Below are 14 crystals that contain zinc. For each, the volume per atom and elastic constant C12 were calculated. The calculations used PBEsol in VASP 6.6.1.

<table>
<tr><th>crystal</th><th>structure</th><th>volume per atom (Å³)</th><th>C12 (GPa)</th></tr>
<tr><td>Zn2Al3GaO8</td><td>R-3m</td><td>9.71</td><td>126.8</td></tr>
<tr><td>Mn2ZnNi</td><td>P4/mmm</td><td>12.32</td><td>138.6</td></tr>
<tr><td>ZrZnIr2</td><td>Heusler</td><td>15.41</td><td>192.2</td></tr>
<tr><td>Cs2ZnS2O6</td><td>R-3m</td><td>16.53</td><td>52.8</td></tr>
<tr><td>ZnBeS2</td><td>R3m</td><td>16.68</td><td>54.0</td></tr>
<tr><td>ZnAgAs</td><td>half-Heusler</td><td>18.96</td><td>74.6</td></tr>
<tr><td>Na2ZnGe</td><td>F-43m</td><td>18.96</td><td>23.6</td></tr>
<tr><td>ZnAlIn</td><td>P4mm</td><td>19.84</td><td>42.0</td></tr>
<tr><td>Zn2PBr</td><td>P-6m2</td><td>21.54</td><td>78.0</td></tr>
<tr><td>ZnHg2S3</td><td>P3m1</td><td>23.31</td><td>47.3</td></tr>
<tr><td>ZnHgTeS</td><td>P3m1</td><td>26.63</td><td>40.5</td></tr>
<tr><td>Zn3CdTe3Se</td><td>P3m1</td><td>28.03</td><td>36.9</td></tr>
<tr><td>Ba3ZnP2O</td><td>P4/mmm</td><td>30.14</td><td>23.3</td></tr>
<tr><td>CaZnTeSe</td><td>P3m1</td><td>31.54</td><td>30.8</td></tr>
</table>

In most pairs of crystals, the one with the higher elastic constant C12 has the smaller volume per atom. ZnHg2S3 and Na2ZnGe break the tendency. With 47.3 GPa, the elastic constant C12 of ZnHg2S3 is higher than the 23.6 GPa of Na2ZnGe. Its volume per atom, 23.31 Å³, is larger than the 18.96 Å³ of Na2ZnGe. The elastic constant C12 ranges from 23.3 GPa for Ba3ZnP2O to 192.2 GPa for ZrZnIr2.

These calculations do not tell whether each crystal can be made. Some of them are only hypothetical.